Below are calculated values of the effective hole mass and effective electron mass for 13 crystals of three elements, obtained with TASK in GPAW 26.7.0. The geometries used here come from earlier relaxations with rev-vdW-DF2.

| crystal | hole mass (mₑ) | electron mass (mₑ) |
|---|---|---|
| Pb2SeS (P4/nmm) | 0.2 | 0.2 |
| Ge2SeS (P2_1/m) | 0.6 | 0.3 |
| Ge2SeS (P2_1/c) | 0.4 | 0.3 |
| Ge2SeS (Pmn2_1) | 0.3 | 0.3 |
| MgSnS2 (P4mm) | 0.8 | 0.3 |
| ZnGeO2 (Cmc2_1) | 0.8 | 0.4 |
| HgPbSe2 (P3m1) | 0.7 | 0.4 |
| CdPbSe2 (P3m1) | 0.9 | 0.4 |
| ZnPbSe2 (P3m1) | 0.5 | 0.4 |
| BaSnO2 (P4mm) | 1.0 | 0.4 |
| GeSnO2 (Cmc2_1) | 0.9 | 0.5 |
| WMo3O8 (P-6m2) | 0.6 | 0.7 |
| Mo2Te3Se (P-3m1) | 1.0 | 0.9 |

The effective hole mass follows no steady trend along ZnPbSe2 0.5 mₑ, CdPbSe2 0.9 mₑ, HgPbSe2 0.7 mₑ, even though only one element changes down its group. The effective electron mass tends to follow the effective hole mass, being larger for most crystals whose effective hole mass is larger. MgSnS2 and ZnPbSe2 go against this tendency: with an effective hole mass of 0.8 mₑ, MgSnS2 exceeds ZnPbSe2 (0.5 mₑ) in this respect, yet its effective electron mass, 0.3 mₑ, is smaller than that of ZnPbSe2, 0.4 mₑ. The 5 crystals that contain sulfur have a mean effective hole mass of 0.5 mₑ, compared with 0.8 mₑ for the others.